# Calculated band gap and effective electron mass of crystals that contain aluminium

Calculations with r2SCAN, carried out in VASP, yielded the band gap and effective electron mass of the 13 crystals that contain aluminium shown in the table. Before the present calculations, all structures had been relaxed using PBE. No calculation is involved in the mean atomic mass, which is given by the formula of each crystal.

| crystal | structure | band gap (eV) | electron mass (mₑ) | mean atomic mass (u) |
|---|---|---|---|---|
| AlF3 | R-3c | 8.54 | 0.548 | 21 |
| LuAlO3 | R3c | 5.96 | 0.405 | 50 |
| Al3GaO6 | R3 | 5.31 | 0.386 | 25 |
| MgZnAl4O8 | F-43m | 5.01 | 0.369 | 23 |
| YAlO3 | R32 | 4.80 | 0.517 | 33 |
| AlN | wurtzite | 4.69 | 0.302 | 20 |
| LaScAl2O6 | R32 | 4.21 | 2.187 | 33 |
| Ca4Al6SO12 | I-43m | 4.16 | 0.439 | 24 |
| Al3In3WO12 | R3 | 3.21 | 0.372 | 42 |
| Al8AsP7 | R3m | 1.60 | 0.329 | 32 |
| ScAlIn2N4 | Pmmm | 1.31 | 0.158 | 45 |
| ScAlGaBP4 | P1 | 1.09 | 0.414 | 35 |
| LaAl2FeO6 | R32 | 1.01 | 1.618 | 34 |

With 2.187 mₑ, the effective electron mass of LaScAl2O6 is the largest in the table. That of ScAlIn2N4, 0.158 mₑ, is the smallest. The band gap shows no clear dependence on the effective electron mass among these crystals.

Some of these crystals exist only on paper, and calculations of this kind do not reveal whether all of them can be made.